# Calculated maximum atomic spin moment, density of states near the Fermi level and degree of spin polarisation near the Fermi level: crystals that contain platinum

Here you find 12 crystals that contain platinum. For each of them, the maximum atomic spin moment, density of states near the Fermi level and degree of spin polarisation near the Fermi level were calculated with WC in GPAW 26.7.0, and the table shows the results. Before these calculations, the structures had been relaxed with another method, PBEsol.

| crystal | max. spin moment of an atom (μB) | DOS within 0.2 eV of the Fermi level (states/eV per atom) | degree of spin polarisation (%) |
|---|---|---|---|
| Fe2NiPt (Pmmm) | 2.6 | 0.6 | 37.9 |
| Fe5Co3NiPt (P4mm) | 2.7 | 0.9 | 58.7 |
| FeNi2Pt (Pmmm) | 2.8 | 1.1 | 53.3 |
| AlCo4Ni2Pt (R-3m) | 1.4 | 1.4 | 67.5 |
| Al3CoPtRu (P4mm) | 0.3 | 0.3 | 6.8 |
| MnFeNi3Pt3 (P-4m2) | 3.3 | 0.8 | 17.2 |
| MnGa2Pt4Re (R-3m) | 3.5 | 0.8 | 6.1 |
| MnFeNi5Pt (P4/mmm) | 3.2 | 0.7 | 33.1 |
| FeCo2Pt (P4/mmm) | 2.7 | 1.0 | 42.0 |
| Al4CoNiPt2 (I4mm) | 0.5 | 0.4 | 10.4 |
| Co3NiPtRu5 (P4mm) | 0.8 | 1.3 | 4.5 |
| CoPtMo6 (Pm-3) | 0.9 | 1.2 | 20.6 |

The maximum atomic spin moment and the degree of spin polarisation near the Fermi level vary here without any evident relation to each other. Among the crystals in the table, 3 contain aluminium. Their mean maximum atomic spin moment is 0.7 μB, compared with 2.5 μB for all others. These calculations cannot decide whether each crystal can be made in practice, and a few of them exist only on paper.